I have now computed formation energy, density and mean nearest-neighbour distance for 13 crystals that contain aluminium with MACE-MPA-0, running MACE, and the results are collected in the following table. The mean atomic mass column is taken from the formulas and not from any of the runs.

```
crystal      structure  mean atomic mass (u)  formation energy (eV/atom)  density (g/cm³)  mean nearest-neighbour distance (Å)
LaSc3Al4O12      Im-3m                  28.7                      -3.104            4.783                               1.9877
CaMgAl8Co2        Cmmm                  33.2                      -0.304            3.073                               2.5201
Ti3AlSi          Pm-3m                  39.7                       0.132            3.468                               2.4716
La3YAl4O12       Im-3m                  40.3                      -3.427            6.135                               2.0518
TiAl2BiO6       P4/mmm                  40.7                      -2.270            6.479                               2.0008
InAlN2          Pna2_1                  42.5                      -0.704            5.425                               1.9671
Al6Ni5Pd          C2/m                  46.8                      -0.674            6.247                               2.4971
TiAl2Ru        Heusler                  50.7                      -0.468            5.715                               2.6752
AlCoNi6         P4/mmm                  54.8                      -0.201            8.158                               2.4852
Sc2AlAs3         P-6m2                  56.9                      -0.836            4.659                               2.7140
Al3Pd2           P-3m1                  58.8                      -0.754            6.029                               2.5323
CrAlFeSb          P2_1                  64.1                       0.106            6.993                               2.5259
ScVAl2Sb2         F222                  65.6                      -0.106            5.538                               2.8336
```

The mean nearest-neighbour distance ranges from 1.9671 Å for InAlN2 to 2.8336 Å for ScVAl2Sb2. On the whole, a larger mean nearest-neighbour distance is mostly found in the crystals whose mean atomic mass is higher. The trend does not hold for InAlN2 and CaMgAl8Co2. Although the mean atomic mass of InAlN2 is higher (42.5 u compared with 33.2 u), its mean nearest-neighbour distance of 1.9671 Å is smaller than the 2.5201 Å of CaMgAl8Co2.